Each row of the table is one of 10 crystals of two elements. The columns give the density, minimum optical phonon frequency, band gap and maximum zone-centre phonon frequency without LO shift. All entries were obtained with PBE+D3 in VASP.

```json
[
  {"crystal": "Li3P (P6_3/mmc)", "density (g/cm³)": 1.5, "min. optical phonon at Γ (cm⁻¹)": 129.44, "band gap (eV)": 0.64, "max. phonon at Γ, no LO shift (cm⁻¹)": 508.0},
  {"crystal": "Mg3P2 (P-3m1)", "density (g/cm³)": 2.4, "min. optical phonon at Γ (cm⁻¹)": 158.49, "band gap (eV)": 1.20, "max. phonon at Γ, no LO shift (cm⁻¹)": 345.9},
  {"crystal": "BeCl2 (CdI2 type)", "density (g/cm³)": 2.5, "min. optical phonon at Γ (cm⁻¹)": 88.32, "band gap (eV)": 5.82, "max. phonon at Γ, no LO shift (cm⁻¹)": 521.4},
  {"crystal": "Al2Cu (antifluorite)", "density (g/cm³)": 4.2, "min. optical phonon at Γ (cm⁻¹)": 268.89, "band gap (eV)": 0.00, "max. phonon at Γ, no LO shift (cm⁻¹)": 290.5},
  {"crystal": "SrF2 (fluorite)", "density (g/cm³)": 4.2, "min. optical phonon at Γ (cm⁻¹)": 206.58, "band gap (eV)": 6.82, "max. phonon at Γ, no LO shift (cm⁻¹)": 278.4},
  {"crystal": "GeSn (Pmma)", "density (g/cm³)": 5.3, "min. optical phonon at Γ (cm⁻¹)": 48.15, "band gap (eV)": 0.00, "max. phonon at Γ, no LO shift (cm⁻¹)": 221.9},
  {"crystal": "CdF2 (fluorite)", "density (g/cm³)": 6.1, "min. optical phonon at Γ (cm⁻¹)": 208.64, "band gap (eV)": 2.92, "max. phonon at Γ, no LO shift (cm⁻¹)": 294.7},
  {"crystal": "NaBi (P4/mmm)", "density (g/cm³)": 6.9, "min. optical phonon at Γ (cm⁻¹)": 96.13, "band gap (eV)": 0.00, "max. phonon at Γ, no LO shift (cm⁻¹)": 162.0},
  {"crystal": "NaPb (P4/mmm)", "density (g/cm³)": 6.9, "min. optical phonon at Γ (cm⁻¹)": 105.91, "band gap (eV)": 0.00, "max. phonon at Γ, no LO shift (cm⁻¹)": 164.0},
  {"crystal": "LiBi (P4/mmm)", "density (g/cm³)": 7.8, "min. optical phonon at Γ (cm⁻¹)": 189.44, "band gap (eV)": 0.00, "max. phonon at Γ, no LO shift (cm⁻¹)": 267.6}
]
```

LiBi has the highest density of the table, 7.8 g/cm³. Li3P has the lowest, 1.5 g/cm³. In most pairs of crystals, the one with the higher maximum zone-centre phonon frequency without LO shift has the lower density. Compare CdF2 with SrF2. CdF2 has the higher maximum zone-centre phonon frequency without LO shift of the two, 294.7 cm⁻¹ against 278.4 cm⁻¹. Its density is still higher, 6.1 g/cm³ against 4.2 g/cm³. This pair is an exception.